Results for crystals of space group P4mm: elastic constant C11, elastic constant C13 and mean nearest-neighbour distance

This table holds calculated values of elastic constant C11, elastic constant C13 and mean nearest-neighbour distance for 11 crystals of space group P4mm. The calculations used r2SCAN and were run in the unnamed code.

| crystal | C11 (GPa) | C13 (GPa) | mean nearest-neighbour distance (Å) |
|---|---|---|---|
| PtRhRu2 | 596 | 206 | 2.66 |
| CuAgIrRu | 390 | 151 | 2.63 |
| TiAlIrRu | 360 | 146 | 2.61 |
| Cu2PtRh | 335 | 185 | 2.56 |
| TaAlNiCu | 224 | 152 | 2.53 |
| Al3CoNiRu | 319 | 124 | 2.50 |
| BaSnO2 | 96 | 44 | 2.31 |
| CaSnO2 | 87 | 17 | 2.19 |
| Ba2TiPbO6 | 266 | 75 | 2.14 |
| GeSnO2 | 110 | 9 | 2.11 |
| ZrTi2TaN4 | 502 | 132 | 2.11 |

As the mean nearest-neighbour distance grows, the elastic constant C13 tends to grow with it, though not in every case. An exception appears between BaSnO2 (mean nearest-neighbour distance 2.31 Å, elastic constant C13 44 GPa) and ZrTi2TaN4 (mean nearest-neighbour distance 2.11 Å, elastic constant C13 132 GPa). The mean nearest-neighbour distance is larger for BaSnO2, but its elastic constant C13 is lower. Another exception appears for CuAgIrRu and Cu2PtRh. The mean nearest-neighbour distance of CuAgIrRu is larger (2.63 Å against 2.56 Å), while its elastic constant C13 of 151 GPa is lower than the 185 GPa of Cu2PtRh. These results say nothing about whether every crystal here can be made. Some of them exist only on paper.